What follows are 11 films that contain ruthenium with their mean nearest-neighbour distance and surface energy. Every value comes from our own SevenNet-l3i5 calculations in SevenNet.

| crystal | crystal structure | film | mean nearest-neighbour distance (Å) | surface energy (J/m²) |
|---|---|---|---|---|
| CoCuRu2(110) | Pmmm | 6.3 Å | 2.55 | 1.92 |
| TiAlNiRu(110) | P4mm | 8.6 Å | 2.50 | 1.58 |
| Al2Ru(100) | Fddd | 8.2 Å | 2.49 | 1.88 |
| Al3NiRu(100) | I4mm | 10.7 Å | 2.47 | 2.05 |
| Al2CoRu(110) | Heusler | 4.1 Å | 2.47 | 2.07 |
| NiRu(101) | P4/mmm | 4.2 Å | 2.45 | 1.61 |
| Ni2Cu2Ru(001) | C2/m | 4.1 Å | 2.44 | 1.65 |
| NiRuSi2(110) | P4/mmm | 6.2 Å | 2.43 | 1.13 |
| Al4CoRu(11-20) | R-3m | 6.1 Å | 2.41 | 1.28 |
| Ir3RuO8(010) | Cmmm | 9.5 Å | 1.96 | 1.38 |
| RuWO4(100) | Cmmm | 10.2 Å | 1.96 | 1.25 |

Where the mean nearest-neighbour distance is larger, the surface energy is usually higher too. Take TiAlNiRu(110) (mean nearest-neighbour distance 2.50 Å, surface energy 1.58 J/m²) and Al3NiRu(100) (mean nearest-neighbour distance 2.47 Å, surface energy 2.05 J/m²). The first has the larger mean nearest-neighbour distance, but its surface energy is lower, which goes against the trend.